Crystals that contain germanium: formation energy and band gap

The table below lists the formation energy and band gap of 7 crystals that contain germanium, all calculated with OFR2 in VASP.

| crystal | formation energy (eV/atom) | band gap (eV) |
|---|---|---|
| Ti4PdPt3Ge4 (P-43m) | -0.862 | 1.01 |
| Lu2GeTe (I-42d) | -0.607 | 0.50 |
| Lu4GeSnTe2 (I-4) | -0.534 | 0.36 |
| BaAl2AuGe (I4mm) | -0.606 | 0.00 |
| BeCu2GeTe2Se2 (C2) | -0.272 | 0.00 |
| TaWSi2Ge2 (Amm2) | -0.164 | 0.00 |
| CdAu2GeTe4 (I-42m) | -0.110 | 0.00 |

The highest formation energy in the table belongs to CdAu2GeTe4 (-0.110 eV/atom). The lowest formation energy belongs to Ti4PdPt3Ge4 (-0.862 eV/atom). On the whole, band gap and formation energy pull in opposite directions here: where the band gap is larger, the formation energy is usually lower. Counterexample: Lu4GeSnTe2, band gap 0.36 eV, formation energy -0.534 eV/atom, against BaAl2AuGe, band gap 0.00 eV, formation energy -0.606 eV/atom. The band gap is larger for Lu4GeSnTe2, the formation energy higher.